# Sheets that contain vanadium: mean nearest-neighbour distance, energy above the bulk and work function

The table lists the mean nearest-neighbour distance, energy above the bulk and work function of 14 sheets that contain vanadium. All values were calculated with rev-vdW-DF2 in VASP.

| crystal | form | mean nearest-neighbour distance (Å) | energy above the bulk (J/m²) | work function (eV) |
|---|---|---|---|---|
| VS2 | 3 layers | 2.35 | 0.42 | 6.2 |
| VMoS4 | single layer | 2.36 | 0.43 | 6.1 |
| VWS4 | 2 layers | 2.37 | 0.43 | 6.1 |
| VWMoS6 | 2 layers | 2.38 | 0.44 | 6.0 |
| VSbS4 | 2 layers | 2.39 | 0.29 | 5.9 |
| VFe2Se4 | single layer | 2.46 | 0.41 | 5.0 |
| VGe2As | 2 layers | 2.50 | 0.69 | 4.7 |
| VFeBr6 | single layer | 2.51 | 0.25 | 6.0 |
| VSnSe4 | 2 layers | 2.52 | 0.35 | 5.6 |
| HfVTe2S2 | 2 layers | 2.55 | 0.42 | 5.3 |
| HfVSe4 | single layer | 2.56 | 0.37 | 5.6 |
| VSn2Se6 | single layer | 2.56 | 0.38 | 6.0 |
| VMoTe4 | single layer | 2.69 | 0.43 | 5.1 |
| VTe2 | single layer | 2.71 | 0.40 | 4.8 |

The work function of VS2 is the largest in this set, at 6.2 eV. At the other end, VGe2As has a work function of 4.7 eV. Mean nearest-neighbour distance and work function tend to move in opposite directions. Where the mean nearest-neighbour distance is larger, the work function is usually smaller. An example against the trend is VSn2Se6. Its mean nearest-neighbour distance of 2.56 Å exceeds the 2.46 Å of VFe2Se4. Its work function of 6.0 eV is nonetheless larger than that of VFe2Se4, which is 5.0 eV. HfVSe4 and VGe2As likewise depart from the tendency. Of the two, HfVSe4 has the larger mean nearest-neighbour distance (2.56 Å against 2.50 Å). Its work function (5.6 eV) is still larger than that of VGe2As (4.7 eV). 3 crystals in the table contain tellurium. Their mean work function is 5.1 eV. The remaining crystals average 5.7 eV.